Formation energy, mean nearest-neighbour distance and maximum atomic spin moment of crystals of three elements

The table lists the formation energy, mean nearest-neighbour distance and maximum atomic spin moment of 18 crystals of three elements, calculated with PBEsol in VASP. The mean atomic mass is not a calculated result. It follows directly from the chemical formula.

<table>
<tr><th>crystal</th><th>formation energy (eV/atom)</th><th>mean nearest-neighbour distance (Å)</th><th>max. spin moment of an atom (μB)</th><th>mean atomic mass (u)</th></tr>
<tr><td>Fe2CuPd (P3m1)</td><td>0.1230</td><td>2.56</td><td>2.7</td><td>70.4</td></tr>
<tr><td>Fe8CoNi3 (P-3m1)</td><td>0.0786</td><td>2.47</td><td>2.4</td><td>56.8</td></tr>
<tr><td>Mn2Co3Pt (Cmmm)</td><td>0.0587</td><td>2.43</td><td>2.8</td><td>80.3</td></tr>
<tr><td>LuVIn (Fmm2)</td><td>0.0148</td><td>2.89</td><td>2.1</td><td>113.6</td></tr>
<tr><td>Y6FeCu3 (P-6)</td><td>-0.0308</td><td>2.77</td><td>1.5</td><td>78.0</td></tr>
<tr><td>Fe3Co2Ni7 (Pmm2)</td><td>-0.0648</td><td>2.45</td><td>2.8</td><td>58.0</td></tr>
<tr><td>MnNi9Pt2 (P-3m1)</td><td>-0.0675</td><td>2.51</td><td>3.4</td><td>81.1</td></tr>
<tr><td>MnCoSn2 (P6/mmm)</td><td>-0.1058</td><td>2.60</td><td>2.2</td><td>87.8</td></tr>
<tr><td>HfMn6Sn6 (P6/mmm)</td><td>-0.1186</td><td>2.70</td><td>2.3</td><td>93.9</td></tr>
<tr><td>Fe2PtIr (P4/mmm)</td><td>-0.1228</td><td>2.61</td><td>2.7</td><td>124.7</td></tr>
<tr><td>TaVSe5 (Pmc2_1)</td><td>-0.3270</td><td>2.40</td><td>1.0</td><td>89.5</td></tr>
<tr><td>Al3FeNi4 (Cmmm)</td><td>-0.4951</td><td>2.45</td><td>2.6</td><td>46.4</td></tr>
<tr><td>Na2CuO2 (I4/mmm)</td><td>-1.0705</td><td>1.99</td><td>0.4</td><td>28.3</td></tr>
<tr><td>Mg3Co5O8 (P3m1)</td><td>-1.3882</td><td>1.94</td><td>2.5</td><td>31.0</td></tr>
<tr><td>MnInO3 (R3m)</td><td>-1.6681</td><td>1.98</td><td>3.4</td><td>43.6</td></tr>
<tr><td>Nb3VO8 (Cmmm)</td><td>-2.6398</td><td>1.99</td><td>1.8</td><td>38.1</td></tr>
<tr><td>LiVF4 (I4_1md)</td><td>-2.8956</td><td>1.92</td><td>1.9</td><td>22.3</td></tr>
<tr><td>Nd2Zr2O7 (Fd-3m)</td><td>-3.5386</td><td>2.14</td><td>2.8</td><td>53.0</td></tr>
</table>

Knowing the formation energy of a crystal in this table does not allow a useful estimate of its maximum atomic spin moment. Averaged over the 3 crystals that contain copper, the maximum atomic spin moment is 1.5 μB, compared with 2.4 μB for the rest.